**Numerical results for crystals that contain silicon: band gaps**

For 6 crystals that contain silicon, the band gaps were calculated with PBEsol+D3(BJ), using PySCF 2.15.1, and are listed below. The structures used here come from a prior relaxation with r2SCAN. The mean atomic mass requires no calculation. It is fixed by the formula.

```
crystal      structure  mean atomic mass (u)  band gap (eV)
SiC        zinc blende                    20            1.4
Ca2SiGeO6        Fm-3m                    28            2.0
Sr2SiGeO6        Fm-3m                    37            1.1
Ba2SiGeO6        Fm-3m                    47            0.0
ZnSiAs2          I-42d                    61            1.1
HgSiSbAs    I2_12_12_1                   106            0.0
```

Replacing one element by the next one down its group gives the series Ca2SiGeO6 2.0 eV, Sr2SiGeO6 1.1 eV, Ba2SiGeO6 0.0 eV. The band gap decreases at each step. Ordering the crystals by mean atomic mass shows that the band gap is generally smaller where the mean atomic mass is higher. The tendency does not hold for Ca2SiGeO6 compared with SiC. Although the mean atomic mass of Ca2SiGeO6 is higher, at 28 u against 20 u, its band gap of 2.0 eV is larger than the 1.4 eV of SiC.